Calculated band gap, ionisation energy and electron affinity for films with (010) faces

This record gives calculated band gap, ionisation energy and electron affinity for 13 films with (010) faces. The calculations were run in GPAW with PBEsol.

```
crystal        crystal structure                    film  band gap (eV)  ionisation energy (eV)  electron affinity (eV)
ZrTiS4(010)               P2_1/m                   5.5 Å            0.5                   6.134                   5.643
ZnCdSe2(010)              Pmc2_1                  21.6 Å            1.1                   5.575                   4.478
Hg2SeS(010)                   Cm                   6.4 Å            1.2                   5.666                   4.447
AlBP2(010)                    Cm                   6.6 Å            0.9                   5.254                   4.403
AlIn5As6(010)                 Cm                  19.1 Å            0.5                   4.923                   4.388
PbTe(010)                      –  8 Å, Te at the surface            0.5                   4.706                   4.202
Ga2HgSe2(010)               C2/m                   3.7 Å            1.2                   5.040                   3.793
Si2Ge(010)                  Imm2        11.7 Å, H-capped            0.8                   4.532                   3.682
LiC(010)                    Immm                  21.7 Å            2.6                   6.214                   3.660
YS2(010)                    C2/m                   4.3 Å            2.1                   5.455                   3.392
SiGe(010)                     Cm         5.9 Å, H-capped            1.3                   4.687                   3.355
CsCNO(010)                  Pnma                   9.6 Å            4.4                   5.546                   1.141
SrCaH4(010)               Pmc2_1                  13.9 Å            2.8                   3.873                   1.101
```

Crystals with a larger band gap generally had a smaller electron affinity. Against the tendency, ZnCdSe2(010) shows a larger band gap than PbTe(010) (1.1 eV vs. 0.5 eV), while its electron affinity is larger (4.478 eV vs. 4.202 eV). Of all entries, ZrTiS4(010) had the largest electron affinity (5.643 eV) and SrCaH4(010) the smallest (1.101 eV).